**Calculated formation energy and band gap of crystals of space group P-4m2 that contain arsenic**

Listed below are formation energy and band gap of 19 crystals of space group P-4m2 that contain arsenic. Every value was calculated with PBEsol using Quantum ESPRESSO 7.5.

```
crystal        formation energy (eV/atom)  band gap (eV)
Mn2AgPdAs2                        -0.0081            0.0
GaAs3N4                            0.5930            0.0
In6AsP5                           -0.2029            0.4
Mn2CuAgAs2                         0.1076            0.0
AlGa3As2P2                        -0.3942            1.1
In4AsP3                           -0.2003            0.3
AlGa2AsP4                         -0.1526            0.0
Al3GaAs2N2                        -0.4452            0.5
Mn2AgAuAs2                         0.1309            0.0
Mg2CdAs2                          -0.3584            0.0
Al6AsP5                           -0.5519            1.3
Na2MgZnAs2                        -0.5156            0.5
Ca6As2Br3Cl3                      -1.9795            1.6
Ca6As2I2Br3Cl                     -1.8129            1.4
In2AsN                             0.0849            0.0
Na2CdFeAs2                        -0.1519            0.0
In4As3P                           -0.1906            0.0
Ga6AsP5                           -0.3871            1.3
ZrAlTlAs2                         -0.2103            0.0
```

A tendency is clear: where the band gap is larger, the formation energy is mostly lower. In4AsP3 runs against this: its band gap is larger than that of Mg2CdAs2 (0.3 eV against 0.0 eV), yet its formation energy, -0.2003 eV/atom, is higher than the -0.3584 eV/atom of Mg2CdAs2.

In Ga6AsP5 versus Na2MgZnAs2 the tendency breaks down too. Although Ga6AsP5 has the larger band gap, at 1.3 eV against 0.5 eV, the formation energy of Ga6AsP5 (-0.3871 eV/atom) is higher than that of Na2MgZnAs2 (-0.5156 eV/atom). With 0.5930 eV/atom, GaAs3N4 has the highest formation energy in the table, while Ca6As2Br3Cl3 has the lowest, -1.9795 eV/atom.

With PBEsol, calculated band gaps usually come out smaller than measured values.